This table records the density of states near the Fermi level and work function calculated for 6 films that contain silver. Quantum ESPRESSO 7.5 was used with LDA throughout. The geometries used here came from an earlier relaxation with PBE.

| crystal | crystal structure | film | DOS within 0.2 eV of the Fermi level (states/eV per atom) | work function (eV) |
|---|---|---|---|---|
| ScAg(110) | CsCl type | 14.6 Å | 1.1 | 3.871 |
| Ti5Cu3Ag2(100) | – | 8 Å, Ag at the surface | 1.1 | 4.052 |
| AgPb(110) | CsCl type | 15.5 Å | 0.5 | 4.300 |
| NiCuAgSn(110) | F-43m | 8.9 Å | 0.5 | 4.717 |
| Al2AgPd(110) | Heusler | 11.1 Å | 0.3 | 4.835 |
| NiAgRu2(101) | – | 8 Å, Ag at the surface | 1.4 | 4.956 |

The densities of states near the Fermi level did not follow the work functions in any clear way. The largest work function in the table, 4.956 eV, was found for NiAgRu2(101). The smallest, 3.871 eV, was found for ScAg(110).